For 9 point defects in crystals that contain hafnium, the following table gives the maximum gap near the Fermi level and maximum atomic spin moment as calculated with PBEsol in SIESTA. For the geometry, we relied on structures that had already been relaxed with PBE.

```json
[
  {"crystal": "ZrHfO4", "crystal structure": "P-4m2", "defect": "Hf vacancy, cell of 23 atoms", "max. gap near the Fermi level (eV)": 3.0, "max. spin moment of an atom (μB)": 0.70},
  {"crystal": "ZrHfSi2O8", "crystal structure": "I-4", "defect": "Ga-doped, cell of 24 atoms", "max. gap near the Fermi level (eV)": 4.2, "max. spin moment of an atom (μB)": 0.11},
  {"crystal": "Hf2SiGeO8", "crystal structure": "I-4", "defect": "6.25% N", "max. gap near the Fermi level (eV)": 2.8, "max. spin moment of an atom (μB)": 0.74},
  {"crystal": "Hf3Si3N8", "crystal structure": "R3", "defect": "N vacancy (next to 2 Si), cell of 27 atoms", "max. gap near the Fermi level (eV)": 0.7, "max. spin moment of an atom (μB)": 0.22},
  {"crystal": "ZrHfTi2O8", "crystal structure": "I-4", "defect": "Ti vacancy (site 1 of 2), cell of 23 atoms", "max. gap near the Fermi level (eV)": 2.5, "max. spin moment of an atom (μB)": 0.65},
  {"crystal": "La2HfWO8", "crystal structure": "Pc", "defect": "La vacancy (site 1 of 2), cell of 23 atoms", "max. gap near the Fermi level (eV)": 2.1, "max. spin moment of an atom (μB)": 0.67},
  {"crystal": "HfGeO4", "crystal structure": "I4_1/a", "defect": "Ge vacancy, cell of 23 atoms", "max. gap near the Fermi level (eV)": 3.3, "max. spin moment of an atom (μB)": 0.71},
  {"crystal": "BaHf2PbO6", "crystal structure": "Pmm2", "defect": "Hf vacancy, cell of 29 atoms", "max. gap near the Fermi level (eV)": 2.6, "max. spin moment of an atom (μB)": 0.50},
  {"crystal": "HfWO5", "crystal structure": "Pmma", "defect": "W vacancy, cell of 27 atoms", "max. gap near the Fermi level (eV)": 1.0, "max. spin moment of an atom (μB)": 1.09}
]
```

Sorting by maximum gap near the Fermi level leaves the maximum atomic spin moment scattered without a clear pattern. Looking down the maximum gap near the Fermi level column, the largest value belongs to Ga-doped ZrHfSi2O8 (4.2 eV) and the smallest to the N vacancy in Hf3Si3N8 (0.7 eV).